## Computed values for crystals that contain silicon: effective electron mass, band gap and effective hole mass

I calculated the effective electron mass, band gap and effective hole mass of 6 crystals that contain silicon with MVS, using VASP, and put the results in the table below. All geometries had been relaxed with HSE06 before I ran these calculations. The average atomic mass is fixed by the formula, so it doesn't depend on the calculations.

```
crystal                mean atomic mass (u)  electron mass (mₑ)  band gap (eV)  hole mass (mₑ)
SiC (P3m1)                               20               0.345          2.255           0.553
MgSiP2 (I-42d)                           29               0.342          1.822           0.393
MgSiSbAs (I2_12_12_1)                    62               0.270          1.376           0.277
MgSiSbAs (P-4)                           62               0.456          1.512           0.282
Ag2HgSiTe3O (Cm)                        105               0.209          1.321           0.506
Ag2HgSiTe3S (Cm)                        107               0.206          1.355           0.351
```

Of all the entries, MgSiSbAs (P-4) comes out with the largest effective electron mass (0.456 mₑ), while the smallest effective electron mass belongs to Ag2HgSiTe3S (0.206 mₑ). I see a tendency for a larger effective electron mass to come with a larger band gap, with a few entries that don't follow it. One case that doesn't fit is MgSiSbAs (P-4) compared with SiC. The effective electron mass of MgSiSbAs (P-4) is 0.456 mₑ and that of SiC is 0.345 mₑ, but the band gap of MgSiSbAs (P-4) (1.512 eV) is smaller than the 2.255 eV of SiC. Averaged over the 3 crystals that contain magnesium, the effective electron mass is 0.356 mₑ. For the rest it is 0.253 mₑ. I should add that a calculation like this does not show whether all of these crystals can be made, and some exist only on paper.